The minimum optical phonon frequency and maximum zone-centre phonon frequency without LO shift in the following table were computed in MACE with MACE-MPA-0, for 10 crystals of space group Fd-3m.

| crystal | min. optical phonon at Γ (cm⁻¹) | max. phonon at Γ, no LO shift (cm⁻¹) |
|---|---|---|
| KRu2S6 | -92.7 | 339 |
| Si3N4 | 305.5 | 939 |
| CdNiO2 | 108.6 | 497 |
| KTe2O6 | 42.3 | 509 |
| CsTe2O6 | 59.0 | 498 |
| NaTe2O6 | -48.1 | 516 |
| PbS2 | 31.4 | 266 |
| NaIn | 91.3 | 161 |
| LiPb | 74.5 | 203 |
| CsAlSe2 | -118.9 | 334 |

Comparing the maximum zone-centre phonon frequency without LO shift with the minimum optical phonon frequency, there is no clear relation between them for this set of crystals. The maximum zone-centre phonon frequency without LO shift ranges from 161 cm⁻¹ for NaIn to 939 cm⁻¹ for Si3N4. To read the phonon table: negative frequencies are imaginary frequencies. When one appears, the structure cannot be stable in this form.